## A table of maximum zone-centre phonon frequency without LO shift, minimum direct gap and minimum optical phonon frequency for crystals that contain cadmium

Using GPAW 26.7.0 with PBEsol, the maximum zone-centre phonon frequency without LO shift, minimum direct gap and minimum optical phonon frequency were calculated for 11 crystals that contain cadmium. The table below shows what came out. We should keep in mind that the mean atomic mass is not a calculated result. It is simply read off from the formula.

| crystal | structure | max. phonon at Γ, no LO shift (cm⁻¹) | mean atomic mass (u) | minimum direct gap (eV) | min. optical phonon at Γ (cm⁻¹) |
|---|---|---|---|---|---|
| Cd2HgTe3 | I-4m2 | 148.2 | 134.70 | 0.174 | 25.8 |
| Cd3HgSe2S2 | Pmm2 | 270.0 | 94.99 | 0.266 | 26.3 |
| Cd4Te3Se | P3m1 | 180.8 | 113.93 | 0.321 | 24.2 |
| Zn2CdHgS4 | Cm | 326.9 | 71.50 | 0.841 | 30.5 |
| MgZnCdTe3 | P3m1 | 266.8 | 97.48 | 0.985 | 30.5 |
| MgZnCdSe3 | P3m1 | 299.1 | 73.17 | 0.988 | 37.9 |
| Zn3Cd3Se2S4 | P3m1 | 331.0 | 68.30 | 1.114 | 27.6 |
| RbCdBr3 | cubic perovskite | 162.9 | 87.52 | 1.253 | 25.2 |
| Na2CdSe2 | Ibam | 200.7 | 63.27 | 1.273 | 33.8 |
| Mg4ZnCdO6 | P2/m | 606.2 | 30.92 | 2.539 | 114.0 |
| MgAl4CdO8 | F-43m | 801.1 | 26.62 | 3.530 | 160.8 |

As a rule, crystals with a larger minimum direct gap have a lower mean atomic mass, though the rule does not hold in every case. RbCdBr3 does not follow this pattern. Its minimum direct gap of 1.253 eV is larger than the 0.841 eV of Zn2CdHgS4, yet its mean atomic mass, 87.52 u, is higher than that of Zn2CdHgS4 (71.50 u). The minimum direct gap spans a range from 0.174 eV for Cd2HgTe3 up to 3.530 eV for MgAl4CdO8. These are the smallest and largest values in the table.